## Results: density and volume per atom of crystals that contain cadmium

For 8 crystals that contain cadmium, we calculated the density and volume per atom with Stillinger-Weber in LAMMPS, and the results are collected below. The mean atomic mass was worked out from the formula of each crystal, not from the calculations.

```
crystal	structure	density (g/cm³)	mean atomic mass (u)	volume per atom (Å³)
Cd2TeSe	P6_3mc	5.8	107.8	30.73
Cd4TeSe3	Pmm2	5.8	101.8	29.16
ZnCdTeSe	Pm	5.7	96.1	27.97
ZnCdTeSe	Pmm2	5.7	96.1	28.01
Cd3Se2S	Imm2	5.5	87.9	26.70
Zn2CdSe3	Imm2	5.5	80.0	24.32
Zn2Cd3S5	Cm	4.6	62.8	22.70
CdZnS2	Ima2	4.5	60.5	22.18
```

Broadly speaking, crystals whose volume per atom is larger mostly have a higher mean atomic mass too. The 4 crystals that contain tellurium have a mean volume per atom of 28.97 Å³, compared with 23.98 Å³ for the rest. Cd2TeSe has the largest volume per atom in the table, at 30.73 Å³, while CdZnS2 has the smallest volume per atom, at 22.18 Å³.